## Data set: maximum atomic spin moment and gap between filled and empty levels of point defects in crystals that contain oxygen

Here we report the maximum atomic spin moment and gap between filled and empty levels for 12 point defects in crystals that contain oxygen, all calculated with HSEsol using the unnamed plane-wave code. The calculations start from structures already relaxed with r2SCAN.

| crystal | crystal structure | defect | max. spin moment of an atom (μB) | gap between filled and empty levels (eV) |
|---|---|---|---|---|
| BiFeO3 | R3c | Bi-on-Fe antisite, cell of 30 atoms | 3.912 | 2.27 |
| Mg2ZnCdO4 | P4/mmm | N-doped, cell of 32 atoms | 0.458 | 0.74 |
| BaCaW2O8 | I-4 | In-doped, cell of 48 atoms | 0.321 | 1.03 |
| Li2PNO2 | Cmc2_1 | N interstitial, cell of 49 atoms | 0.208 | 2.65 |
| NaReO4 | I4_1/a | 6.25% N | 0.534 | 1.83 |
| MnNiO3 | R-3 | O interstitial, cell of 41 atoms | 2.571 | 2.85 |
| MgCdSn2O6 | R3 | Bi-doped, cell of 40 atoms | 0.151 | 0.61 |
| Si2GeO6 | C2 | Ge vacancy, cell of 35 atoms | 0.691 | 2.93 |
| ZrO2 | I4_1/amd | P-doped, cell of 30 atoms | 0.396 | 1.86 |
| TiO2 | P4_2/mnm | F-doped, cell of 24 atoms | 0.160 | 0.00 |
| NaLiNb2O6 | R3 | Li vacancy, cell of 39 atoms | 0.131 | 0.00 |
| Na2CO3 | C2/m | 25% B | 0.259 | 1.28 |

As a rule, though not without exceptions, the gap between filled and empty levels is larger where the maximum atomic spin moment is larger. Compare N-doped Mg2ZnCdO4 with the N interstitial in Li2PNO2: N-doped Mg2ZnCdO4 has a larger maximum atomic spin moment (0.458 μB against 0.208 μB), and still its gap between filled and empty levels is smaller (0.74 eV against 2.65 eV). The maximum atomic spin moment of the Bi-on-Fe antisite in BiFeO3 (3.912 μB) is larger than that of the Ge vacancy in Si2GeO6 (0.691 μB), and still the gap between filled and empty levels of the Bi-on-Fe antisite in BiFeO3, 2.27 eV, is smaller than the 2.93 eV of the Ge vacancy in Si2GeO6. This pair also runs against the tendency.